# Calculated values of density of states near the Fermi level and Fermi velocity: crystals of two elements

Listed here are 16 crystals of two elements together with their density of states near the Fermi level and Fermi velocity, as calculated in GPAW at the PBEsol+SOC level. The geometries come from an earlier relaxation with PBEsol. The mean atomic mass column is derived from the formula, not from the calculations.

<table>
<tr><th>crystal</th><th>DOS within 0.2 eV of the Fermi level (states/eV per atom)</th><th>mean atomic mass (u)</th><th>mean Fermi velocity (×10⁵ m/s)</th></tr>
<tr><td>Cu3Au (Cu3Au type)</td><td>0.29</td><td>97</td><td>7.77</td></tr>
<tr><td>Al3Au (Cu3Au type)</td><td>0.37</td><td>69</td><td>11.89</td></tr>
<tr><td>LaSi2 (I4/mmm)</td><td>0.49</td><td>65</td><td>6.43</td></tr>
<tr><td>YSc (WC type)</td><td>1.96</td><td>67</td><td>2.36</td></tr>
<tr><td>Cr3Ge (Cu3Au type)</td><td>1.41</td><td>57</td><td>2.32</td></tr>
<tr><td>ZrN (NiAs type)</td><td>0.37</td><td>53</td><td>4.62</td></tr>
<tr><td>AuPd2 (Immm)</td><td>1.25</td><td>137</td><td>3.04</td></tr>
<tr><td>AuPd3 (Cu3Au type)</td><td>1.30</td><td>129</td><td>2.92</td></tr>
<tr><td>AuPt3 (Cu3Au type)</td><td>0.98</td><td>196</td><td>3.88</td></tr>
<tr><td>AgW (R-3m)</td><td>0.60</td><td>146</td><td>5.76</td></tr>
<tr><td>RuRe (R-3m)</td><td>0.99</td><td>144</td><td>5.49</td></tr>
<tr><td>LaNi (Cmcm)</td><td>0.83</td><td>99</td><td>3.90</td></tr>
<tr><td>PtRh (P4/mmm)</td><td>1.57</td><td>149</td><td>3.75</td></tr>
<tr><td>TiNi (Cmcm)</td><td>0.66</td><td>53</td><td>2.12</td></tr>
<tr><td>Cr3Mo (Cmmm)</td><td>0.76</td><td>63</td><td>4.80</td></tr>
<tr><td>ZrNi (Cmcm)</td><td>0.69</td><td>75</td><td>3.12</td></tr>
</table>

Where the density of states near the Fermi level is higher, the Fermi velocity is usually lower, although the relation is not strict. PtRh does not follow this pattern: its density of states near the Fermi level is higher than that of TiNi (1.57 states/eV per atom against 0.66 states/eV per atom), yet its Fermi velocity is higher (3.75 ×10⁵ m/s against 2.12 ×10⁵ m/s).